## Table of densities of states near the Fermi level, crystals of space group P4/nmm

Calculated values of densities of states near the Fermi level for 7 crystals of space group P4/nmm follow. Method: LDA. Program: Quantum ESPRESSO. Before these calculations, each structure was relaxed with PBEsol. Unlike the other columns, the mean atomic mass follows directly from the formula.

```
crystal,mean atomic mass (u),DOS within 0.2 eV of the Fermi level (states/eV per atom)
TaVN,82,0.414
LaNiBN,56,0.424
TiCu,56,0.600
Mn2Sb,77,1.142
TaNbN,96,0.543
MoSbN,77,0.284
TaRuN,99,0.723
```

MoSbN sits at the bottom in density of states near the Fermi level with 0.284 states/eV per atom. Mn2Sb sits at the top with 1.142 states/eV per atom. In this set, the mean atomic mass is no guide to the density of states near the Fermi level.